### Computed surface energy, minimum direct gap and ionisation energy of films with (11-20) faces

For 9 films with (11-20) faces, the surface energy, minimum direct gap and ionisation energy given here were computed with PBE, using GPAW 26.7.0.

```
crystal            crystal structure    film  surface energy (J/m²)  minimum direct gap (eV)  ionisation energy (eV)
SrIn2P2(11-20)              P6_3/mmc   8.3 Å                  0.697                     0.52                   3.639
GaInAsN(11-20)                  P3m1   7.4 Å                 -0.043                     0.57                   4.591
Sr2AgAuBi2(11-20)              P-6m2   4.9 Å                  0.524                     0.68                   3.830
GaAlAs2(11-20)                  P3m1   6.1 Å                  0.599                     0.97                   5.378
InCuSe2(11-20)                   R3m   4.2 Å                  0.203                     1.18                   5.277
RbLuSe2(11-20)                  R-3m   6.2 Å                  0.552                     1.55                   4.029
Ga3AlAs4(11-20)                 P3m1   4.1 Å                  0.444                     1.88                   5.570
MgZnO2(11-20)                   P3m1   6.6 Å                  1.097                     2.22                   5.819
CsBiF6(11-20)                    R-3  12.4 Å                  0.064                     2.97                   9.497
```

Sorting the table by ionisation energy shows the minimum direct gap changing in the same direction in most cases, if not in all. Among the crystals that break the pattern are GaAlAs2(11-20) and RbLuSe2(11-20), where a higher ionisation energy for GaAlAs2(11-20) (5.378 eV against 4.029 eV) goes with a smaller minimum direct gap (0.97 eV against 1.55 eV). Separating out the 3 crystals that contain indium gives a mean minimum direct gap of 0.76 eV for that group and 1.71 eV for the remainder. The minimum direct gap ranges from 0.52 eV for SrIn2P2(11-20) to 2.97 eV for CsBiF6(11-20).